### Calculated work function and density of states near the Fermi level of films with (100) faces

We calculated the work function and density of states near the Fermi level of 11 films with (100) faces with PBEsol, using CP2K, and collected the results in the table. Before these calculations, the structures had been relaxed with a different method, PBE.

| crystal | crystal structure | film | work function (eV) | DOS within 0.2 eV of the Fermi level (states/eV per atom) |
|---|---|---|---|---|
| VMo3Si2Ge2(100) | – | 10 Å, V at the surface | 4.316 | 0.812 |
| Ni2RuSi6(100) | I4/mmm | 7.8 Å | 4.870 | 0.430 |
| ZrHf2TaSi4(100) | – | 11 Å, Ta at the surface | 4.326 | 0.439 |
| Ti3MoN2(100) | Imm2 | 4.2 Å | 3.384 | 0.840 |
| Hf4CdPt(100) | C2/m | 17.3 Å | 4.204 | 0.995 |
| TiNbO4(100) | I-4m2 | 5.9 Å | 3.954 | 0.345 |
| LiTiO2(100) | I4_1/amd | 8.1 Å | 2.392 | 0.262 |
| TiW2(100) | Fmmm | 9.5 Å | 4.116 | 1.180 |
| NbMoSi4(100) | Cmmm | 4.6 Å | 4.493 | 0.666 |
| Ni2B(100) | I4/mcm | 5.0 Å | 4.244 | 0.636 |
| TaMnSi4(100) | C2/m | 3.9 Å | 4.615 | 0.757 |

Sorting by work function does not sort the crystals by density of states near the Fermi level in any clear way, so the two seem unrelated in this table. Among these crystals, LiTiO2(100) has the lowest density of states near the Fermi level (0.262 states/eV per atom) and TiW2(100) the highest (1.180 states/eV per atom).